**Calculated maximum atomic spin moment and mean nearest-neighbour distance of sheets that contain selenium**

For 10 sheets that contain selenium, the table lists maximum atomic spin moment and mean nearest-neighbour distance. These are calculated values, obtained with PBE in Quantum ESPRESSO 7.5.

| crystal | max. spin moment of an atom (μB) | mean nearest-neighbour distance (Å) |
|---|---|---|
| TiCrSeS2 | 2.8 | 2.414 |
| La2MnTe2Se2 | 4.4 | 2.935 |
| MnFeP2Se6 | 4.1 | 2.309 |
| MnBi2Te2Se2 | 4.3 | 2.889 |
| Fe2SbPSe6 | 0.9 | 2.353 |
| VWSe4 | 0.4 | 2.519 |
| HfVTe2Se2 | 1.4 | 2.639 |
| ZrMoTe2Se2 | 0.2 | 2.669 |
| V2SbPSe6 | 1.8 | 2.426 |
| Ti2ReSn2Se10 | 0.3 | 2.579 |

The maximum atomic spin moment ranges from 0.2 μB for ZrMoTe2Se2 up to 4.4 μB for La2MnTe2Se2. The maximum atomic spin moment and the mean nearest-neighbour distance seem to vary quite independently of each other in these crystals. Split the table into the 3 crystals that contain manganese and the rest, and the mean maximum atomic spin moment is 4.3 μB in the first group and 1.1 μB in the second.